# Calculated lattice parameter a and density of crystals of space group Pm-3n that contain ruthenium

This table brings together the lattice parameter a and density of 6 crystals of space group Pm-3n that contain ruthenium. The numbers come from calculations with PBE in VASP 6.6.1.

| crystal | a (Å) | density (g/cm³) |
|---|---|---|
| ScRu3 | 4.985 | 9.3 |
| Al3Ru | 4.909 | 5.1 |
| PtRu3 | 4.888 | 14.2 |
| Ru | 4.846 | 11.8 |
| Ru3B | 4.641 | 10.4 |
| RuB3 | 4.037 | 6.7 |

We see no clear connection between the lattice parameter a and the density across these crystals. Close in lattice parameter a (4.909 Å and 4.888 Å), Al3Ru and PtRu3 still end up well apart in density (5.1 g/cm³ and 14.2 g/cm³).